# A look at substitution energy, density of states near the Fermi level and distance to the site's neighbours in copper-doped crystals

Using the unnamed code and PBEsol, we calculated the substitution energy, density of states near the Fermi level and distance to the site's neighbours for 8 copper-doped crystals, and the table shows the results.

```
crystal     crystal structure                                                                defect  substitution energy (eV)  DOS within 0.4 eV of the Fermi level (states/eV per atom)  mean distance to neighbours (Å)
AlPt3                  P4/mbm                                            Cu-doped, cell of 32 atoms                      0.23                                                       0.49                           2.7737
MnNi                   P4/mmm                                            Cu-doped, cell of 36 atoms                      0.30                                                       0.91                           2.5134
In3Au4Sn3                P3m1                                            Cu-doped, cell of 30 atoms                      0.55                                                       0.36                           2.7344
Co2Si                    Pnma                                            Cu-doped, cell of 24 atoms                      0.70                                                       0.92                           2.5154
La2GaIn                P4/mmm                                            Cu-doped, cell of 32 atoms                      1.09                                                       0.76                           3.1593
Co2NiIrSi4                 Pm                                            Cu-doped, cell of 32 atoms                      1.18                                                       0.32                           2.4065
Pt4Si3Ge                   Pm                                            Cu-doped, cell of 32 atoms                      1.24                                                       0.27                           2.6351
LiHg3                P6_3/mmc  Cu-doped, +1.2% biaxial strain in the (0001) plane, cell of 24 atoms                      1.66                                                       0.27                           3.0337
```

No crystal in the table exceeds the distance to the site's neighbours of Cu-doped La2GaIn, at 3.1593 Å, and none falls below that of Cu-doped Co2NiIrSi4, at 2.4065 Å. In this set, the distance to the site's neighbours does not follow the density of states near the Fermi level in any obvious way. On average, the distance to the site's neighbours is 2.5190 Å for the 3 crystals that contain silicon and 2.8429 Å for the others.

Defect energies here describe neutral defects, where atoms are exchanged with the pure elements.